## Computed volume per atom and band gap for crystals that contain lead

The following table gives volume per atom and band gap for 10 crystals that contain lead. The values were obtained with WC, as implemented in SIESTA 5.4.2.

```
crystal        structure  volume per atom (Å³)  band gap (eV)
CsPbBr2Cl         P4/mmm                  39.3           1.53
BaPbBr6             R-3m                  33.6           0.00
ZnPb3Se4            P3m1                  33.1           0.75
SnPb3               C2/m                  29.6           0.00
PdPb2             I4/mcm                  23.5           0.00
Li2HgPb         P6_3/mmc                  22.6           0.00
BaPbC2S2N2Cl2         Pm                  21.3           2.67
Sr2ZrPbO6          Fm-3m                  14.7           2.27
PbSbAsO6            P312                  14.0           1.72
TiVPb2O6          P4/mmm                  11.8           0.00
```

For these crystals, the band gap and the volume per atom appear unrelated.